Computed density of states near the Fermi level, maximum atomic spin moment and distance to the site's neighbours of point defects in crystals that contain iron

We calculated the density of states near the Fermi level, maximum atomic spin moment and distance to the site's neighbours of 9 point defects in crystals that contain iron with PBEsol in VASP, and the table collects the results.

```
crystal      crystal structure                                         defect  DOS within 0.4 eV of the Fermi level (states/eV per atom)  max. spin moment of an atom (μB)  mean distance to neighbours (Å)
Fe7Co                    Im-3m                     Ru-doped, cell of 32 atoms                                                      0.883                              2.34                           2.4648
Fe2CoNi                   Pmmm                                         25% Ru                                                      1.275                              2.15                           2.4967
Fe3Co4                    I4mm                                          5% Pd                                                      0.941                              2.65                           2.5248
FeB                       Cmcm                                       8.33% Cr                                                      0.739                              1.40                           2.1381
FeCoB2                    Amm2  25% Ni, +2% biaxial strain in the (100) plane                                                      0.598                              0.96                           2.1479
FeAgO2                    R-3m                                         25% Mn                                                      0.545                              2.43                           1.9172
Fe2Co6NiSi3              P-3m1                                       16.7% Ge                                                      0.861                              2.74                           2.5844
FeNi3                   I4/mmm                                       12.5% Cu                                                      1.022                              2.75                           2.4780
KFe2As2                 I4/mmm                     Mn-doped, cell of 25 atoms                                                      0.764                              2.44                           2.3678
```

Fe2Co6NiSi3 with 16.7% Ge has the largest distance to the site's neighbours in the table, 2.5844 Å, and FeAgO2 with 25% Mn the smallest, 1.9172 Å. Comparing any two crystals, the one with the larger distance to the site's neighbours usually has the higher density of states near the Fermi level too.

The tendency does not hold for Fe2Co6NiSi3 with 16.7% Ge and FeNi3 with 12.5% Cu. Although Fe2Co6NiSi3 with 16.7% Ge has the larger distance to the site's neighbours, 2.5844 Å compared with 2.4780 Å, its density of states near the Fermi level of 0.861 states/eV per atom is lower than the 1.022 states/eV per atom of FeNi3 with 12.5% Cu. Of the crystals listed, 3 contain nickel. Their mean distance to the site's neighbours is 2.5197 Å, compared with 2.2601 Å for the others.